Calculations with RPBE in VASP supplied the density of states near the Fermi level and net spin moment per atom for the 14 crystals that contain ruthenium listed here. The geometries were not optimised in these calculations but taken from an earlier relaxation with PBE.

| crystal | DOS within 0.2 eV of the Fermi level (states/eV per atom) | net moment per atom (μB) |
|---|---|---|
| Ba2TaRuO6 (Fm-3m) | 0.4 | 0.101 |
| Ag2Pt3Ru5 (Cmmm) | 1.4 | 0.142 |
| Zr2VRu3Si3 (Amm2) | 0.6 | 0.157 |
| Ru6SiGe (P4/mmm) | 1.7 | 0.170 |
| Ag2Ir3Ru5 (Cmmm) | 1.3 | 0.190 |
| GaRu3 (P6_3/mmc) | 1.3 | 0.200 |
| Sr2ZrRuO6 (C2/m) | 0.3 | 0.200 |
| TiRuO4 (Cmmm) | 0.5 | 0.242 |
| SrRu2PbO6 (I-42m) | 0.5 | 0.359 |
| NaLaRu2O6 (I-42m) | 0.5 | 0.367 |
| BaSrRu2O6 (I-42m) | 0.4 | 0.381 |
| SrCaRu2O6 (I-42m) | 0.4 | 0.389 |
| SrRuO3 (I4/mcm) | 0.4 | 0.391 |
| MnRu3 (Cmmm) | 1.6 | 1.048 |

The net spin moment per atom does not appear to follow the density of states near the Fermi level in any recognisable way here. Among these crystals, MnRu3 has the largest net spin moment per atom, at 1.048 μB, and Ba2TaRuO6 the smallest, at 0.101 μB.